For 8 crystals that contain zirconium, formation energy and density of states near the Fermi level were calculated with ABINIT 10.8.3 at the PBEsol level, and the results are collected below. The mean atomic mass is not a calculated result but follows from the formula.

```
crystal     structure  formation energy (eV/atom)  DOS within 0.2 eV of the Fermi level (states/eV per atom)  mean atomic mass (u)
Zr3Hf      Cu3Au type                        0.04                                                       1.40                 113.0
ZrWC             P3m1                       −0.39                                                       0.57                  95.7
ZrTiVN3          I4mm                       −1.63                                                       0.55                  38.7
ZrTaSi4          Amm2                       −0.55                                                       0.45                  64.1
ZrHf2N2           R3m                       −1.62                                                       0.43                  95.2
ZrTi3N4          Cmmm                       −1.92                                                       0.42                  36.4
ZrHfTi2N4        Pmmm                       −1.91                                                       0.40                  52.7
ZrTi2C3        I4/mmm                       −0.84                                                       0.14                  37.2
```

At 1.40 states/eV per atom, the density of states near the Fermi level of Zr3Hf is the highest in the set, while ZrTi2C3 comes lowest with 0.14 states/eV per atom. Looking across the table, mean atomic mass and density of states near the Fermi level tend to rise together, although the trend is not strict.

Against this trend, ZrHf2N2 has a higher mean atomic mass than ZrTiVN3 (95.2 u and 38.7 u), but its density of states near the Fermi level of 0.43 states/eV per atom is lower than the 0.55 states/eV per atom of ZrTiVN3. Averaged over the 4 crystals that contain titanium, the density of states near the Fermi level is 0.38 states/eV per atom, compared with 0.71 states/eV per atom for all others.